### Change in volume per atom and distance to the site's neighbours of point defects in crystals that contain tin

Below are 14 point defects in crystals that contain tin. The columns give their change in volume per atom and distance to the site's neighbours. These values come from PBE calculations in VASP 6.6.1.

| crystal | crystal structure | defect | change in volume (%) | mean distance to neighbours (Å) |
|---|---|---|---|---|
| SnS2 | Fd-3m | Al-doped, cell of 24 atoms | -2.7 | 2.4631 |
| CaSc2SnO6 | R3 | Zr-doped, cell of 40 atoms | 1.2 | 2.1335 |
| PtSn | NiAs type | 25% Ag | 3.4 | 2.8912 |
| BaSn2PbO6 | I-42m | Sc-doped, cell of 30 atoms | -0.1 | 2.1229 |
| HfSnPb2O6 | Amm2 | 8.33% N | 1.1 | 2.1590 |
| Si5GeSn4 | Cm | 25% Sb | 0.6 | 2.6855 |
| GeSnTeSe | R3m | 25% Br | 2.7 | 3.1181 |
| Si6SnC7 | R3m | 14.3% B | 3.0 | 2.0245 |
| SiSn | Pmma | 25% Ga | 1.5 | 2.5558 |
| Zr3Sn3N8 | R-3m | C-doped, cell of 28 atoms | 0.9 | 2.2324 |
| SnSeS | Cm | 25% As | -0.9 | 2.7576 |
| Si5Ge3Sn2 | R3m | 11.1% As | 0.2 | 2.5936 |
| Si3GeSn2 | P3m1 | 25% P | -6.0 | 2.3900 |
| Cu4SnAs10 | R3m | Pt-doped, cell of 30 atoms | 2.0 | 2.4031 |

PtSn with 25% Ag has the largest change in volume per atom in the table, at 3.4 %. Si3GeSn2 with 25% P has the smallest, at -6.0 %. There is no clear trend of the distance to the site's neighbours with the change in volume per atom in this table.